This table gives calculated values of the Debye temperature, mean nearest-neighbour distance and bulk modulus for 8 crystals of three elements. The calculations used PET-OMat-S and were carried out in UPET.

| crystal | elastic Debye temperature (K) | mean nearest-neighbour distance (Å) | bulk modulus (GPa) |
|---|---|---|---|
| CaZrC4 (C2/m) | 484.35 | 1.664 | 102 |
| CdCoF4 (Cmmm) | 327.09 | 2.092 | 87 |
| RuMoN2 (R-3m) | 506.22 | 2.154 | 300 |
| Co3Ge2S2 (R-3m) | 428.83 | 2.270 | 108 |
| Zr5Al2C3 (R-3m) | 530.90 | 2.443 | 130 |
| MnCd3S4 (Amm2) | 220.89 | 2.492 | 54 |
| ScAuTe2 (R3m) | 83.63 | 2.774 | 13 |
| HfTaSi (P3_212) | 313.53 | 2.816 | 154 |

The highest bulk modulus in the table belongs to RuMoN2, with 300 GPa. The lowest bulk modulus is that of ScAuTe2, with 13 GPa. As a rule, though with some deviations, the crystals whose bulk modulus is higher are also those whose Debye temperature is higher. A counterexample is provided by HfTaSi and CaZrC4. With a bulk modulus of 154 GPa, HfTaSi exceeds the 102 GPa of CaZrC4 in this respect, yet its Debye temperature is lower: 313.53 K, as opposed to 484.35 K for CaZrC4.